Young's modulus, transverse speed of sound and mean nearest-neighbour distance of crystals of space group P31m

This table covers 14 crystals of space group P31m. For each, the Young's modulus, transverse speed of sound and mean nearest-neighbour distance were computed with SevenNet-l3i5. SevenNet was used.

```
crystal      Young's modulus (GPa)  transverse speed of sound (km/s)  mean nearest-neighbour distance (Å)
Rb3As5O9                      15.5                              1.31                                 1.98
PtPb2                         22.9                              0.83                                 2.85
Mg2ZnCd3Te6                   32.8                              1.58                                 2.78
MgZn2Cd3Te6                   35.6                              1.61                                 2.76
Zn3Si2GeP6                    66.0                              2.67                                 2.28
Si6GeSn5                      67.0                              2.49                                 2.56
In6AsN5                       98.1                              2.38                                 2.23
MgZn5O6                      108.8                              2.83                                 2.00
Si6SnC5                      171.9                              4.31                                 1.85
B6Sb3AsP2                    191.1                              3.78                                 2.07
Al2Ga3InN6                   227.4                              4.08                                 1.95
ZrTa2Si9C12                  232.0                              4.19                                 1.93
TaNb2Si9C12                  233.2                              4.39                                 1.93
Al5GaN6                      279.7                              5.49                                 1.91
```

Of all entries, the Young's modulus of Al5GaN6 is highest (279.7 GPa). That of Rb3As5O9 is lowest (15.5 GPa). The transverse speed of sound and the Young's modulus tend to rise together. A higher transverse speed of sound is mostly found with a higher Young's modulus.

Against this tendency, the Young's modulus of Zn3Si2GeP6 (66.0 GPa) is lower than that of In6AsN5 (98.1 GPa), although Zn3Si2GeP6 has a higher transverse speed of sound (2.67 km/s against 2.38 km/s). The same kind of deviation is also seen when Si6SnC5 is compared with Al2Ga3InN6. A higher transverse speed of sound is computed for Si6SnC5 (4.31 km/s against 4.08 km/s). Even so, a lower Young's modulus is computed for Si6SnC5 (171.9 GPa) than for Al2Ga3InN6 (227.4 GPa). The crystals that contain carbon number 3. A mean Young's modulus of 212.4 GPa is found for them, against 104.1 GPa for the rest.